Here we have 16 crystals of space group P2/m, and the table gives their density and mean nearest-neighbour distance as we calculate them with MACE-MPA-0 in MACE. We work out the mean atomic mass from the formula, so it isn't a result of the calculations. We cannot tell from calculations of this kind whether each crystal here can actually be made, and some are known only on paper.

```
crystal	mean atomic mass (u)	density (g/cm³)	mean nearest-neighbour distance (Å)
Zr2HfSnTe8	125.04	5.93	2.92
ZnCdPb6Se8	128.30	7.50	2.86
Zr2TiSnTe8	114.15	5.68	2.85
Sr2ZrHfP4	71.11	5.14	2.76
Pb4TeSeSO	135.43	7.94	2.75
Ti2TaNbMo4	94.17	9.52	2.72
Ta3Ru5W2	141.59	15.03	2.63
In4Co7Au	89.07	10.21	2.58
ZnGaS2Cl	46.93	3.61	2.40
Y2Sc2AlInN6	41.13	5.49	2.27
Zr2CrMo5N8	51.64	8.18	2.16
Mg8ZnCdO10	26.61	4.37	2.13
Nb3WO8	49.21	6.61	2.03
Ti3NbO8	30.37	4.53	1.99
TiIrRu2O8	47.52	7.19	1.98
Li3AuB4C4	25.76	5.00	1.81
```

When the density goes up, the mean atomic mass mostly goes up with it. One exception shows up with Zr2CrMo5N8 and Zr2HfSnTe8: Zr2CrMo5N8 has the higher density (8.18 g/cm³ against 5.93 g/cm³), and still its mean atomic mass is lower, 51.64 u against 125.04 u. Zr2HfSnTe8 has the heavier atoms, yet it is the less dense of the two. The reason is that its atoms take up more room, 35.03 Å³ per atom against 10.48 Å³ for Zr2CrMo5N8. Density is mean atomic mass over volume per atom, so the extra volume outweighs the extra mass. The density runs from 3.61 g/cm³ for ZnGaS2Cl up to 15.03 g/cm³ for Ta3Ru5W2.